# Computed values of minimum direct gap, density and volume per atom for crystals of space group P4/mmm

For 6 crystals of space group P4/mmm, the minimum direct gap, density and volume per atom were calculated with r2SCAN+D4, using VASP, and the results are collected in the following table. The column of mean atomic masses was derived from the formulas, not from the calculations.

| crystal | minimum direct gap (eV) | density (g/cm³) | mean atomic mass (u) | volume per atom (Å³) |
|---|---|---|---|---|
| CsRbIBr | 4.446 | 3.50 | 106 | 50.4 |
| Mg6SbPN2 | 1.660 | 3.58 | 33 | 15.2 |
| K2IBr | 4.171 | 3.38 | 71 | 35.0 |
| InSb2BrO4 | 2.033 | 6.69 | 63 | 15.6 |
| Li6BrClO2 | 5.324 | 2.68 | 19 | 11.7 |
| Cs2IBr | 4.573 | 4.46 | 118 | 44.0 |

The largest volume per atom in the table is found for CsRbIBr, at 50.4 Å³, and the smallest volume per atom for Li6BrClO2, at 11.7 Å³. A tendency can be seen in the table: where the mean atomic mass is higher, the volume per atom is usually larger too. An exception to this is found in Cs2IBr and CsRbIBr. The mean atomic mass of Cs2IBr is higher (118 u against 106 u), yet its volume per atom is smaller, at 44.0 Å³ compared with 50.4 Å³. For the 3 crystals that contain iodine, the volume per atom averages 43.1 Å³. The remaining crystals average 14.2 Å³.

These calculations say nothing about whether each crystal can be made. Some of the crystals considered exist only on paper.